### Table of lattice parameter a and density: crystals of space group Im-3m that contain molybdenum

The table lists the lattice parameter a and density of 7 crystals of space group Im-3m that contain molybdenum, calculated with PBE in VASP 6.6.1.

\begin{tabular}{lrr}
\hline
crystal & a (Å) & density (g/cm³) \\
\hline
MoSi3 & 5.114 & 4.5 \\
Mo3H & 4.926 & 8.0 \\
MoH4 & 4.188 & 4.5 \\
Sc4Mo & 6.363 & 3.6 \\
Ta4Mo & 6.021 & 12.5 \\
Mo3Si & 5.150 & 7.7 \\
Cu4Mo & 5.639 & 6.5 \\
\hline
\end{tabular}

At 6.363 Å, the lattice parameter a of Sc4Mo is the largest in the set, and at 4.188 Å, that of MoH4 is the smallest. The lattice parameter a and the density vary here without an evident connection.